**Crystals of two elements: calculated transverse speed of sound and shear modulus**

The table lists the transverse speed of sound and shear modulus of 12 crystals of two elements, calculated with PET-OMAD-S in UPET. Unlike the other columns, the mean atomic mass is derived from the formula rather than calculated.

| crystal | transverse speed of sound (km/s) | shear modulus (GPa) | mean atomic mass (u) |
|---|---|---|---|
| RhRe (P4/mmm) | 3.3 | 183.03 | 144.56 |
| PtRh3 (Cu3Au type) | 3.3 | 160.25 | 125.95 |
| NbW4 (I4/mmm) | 2.5 | 103.23 | 165.65 |
| TiO2 (I4_1/amd) | 3.7 | 54.05 | 26.62 |
| ScNi (CsCl type) | 2.9 | 46.70 | 51.82 |
| CaCu5 (P6/mmm) | 2.5 | 44.40 | 59.63 |
| CaPd2 (cubic Laves) | 2.3 | 40.04 | 84.31 |
| Zn3Au (Cu3Au type) | 1.4 | 23.18 | 98.28 |
| CuSe2 (Pa-3) | 1.9 | 23.07 | 73.83 |
| CdS (wurtzite) | 1.9 | 16.61 | 72.23 |
| Mg3Bi (Cu3Au type) | 1.7 | 13.64 | 70.47 |
| CaSi2 (P4_132) | 2.3 | 13.41 | 32.08 |

The transverse speed of sound mostly increases together with the shear modulus. Zn3Au departs from this trend. Its shear modulus is higher than that of CaSi2 (23.18 GPa against 13.41 GPa), yet its transverse speed of sound is lower (1.4 km/s against 2.3 km/s).